Here we give calculated density, net spin moment per atom, volume per atom and formation energy for 8 crystals of three elements. All values come from PBEsol runs in VASP 6.6.1.

```
crystal    structure  density (g/cm³)  net moment per atom (μB)  volume per atom (Å³)  formation energy (eV/atom)
NaV2O5          Pmmn             3.48                       0.1                12.234                      -2.409
CuCrO2          C2/m             5.84                       0.0                10.496                      -1.470
FeRuO3           R3c             6.98                       0.7                 9.750                      -1.073
Gd3InN         Pm-3m             8.94                       4.3                22.318                      -1.063
InNiBr3         Pnma             5.57                       0.4                24.622                      -0.577
Fe3Co4Ni5       Pmm2             9.12                       1.4                10.568                      -0.044
LaZn2Fe       P4/mmm             7.65                       0.5                17.665                       0.047
Co2NiCu2        Imm2             9.37                       0.8                10.761                       0.123
```

As the density rises, the net spin moment per atom mostly rises too, though not in every case. Co2NiCu2 runs against this trend: its density is higher than that of Gd3InN (9.37 g/cm³ against 8.94 g/cm³), yet its net spin moment per atom, at 0.8 μB, is smaller than the 4.3 μB of Gd3InN. Taken as a group, the 3 crystals that contain oxygen have a mean net spin moment per atom of 0.3 μB, while the others have one of 1.5 μB. In this set, the net spin moment per atom is largest for Gd3InN (4.3 μB) and smallest for CuCrO2 (0.0 μB).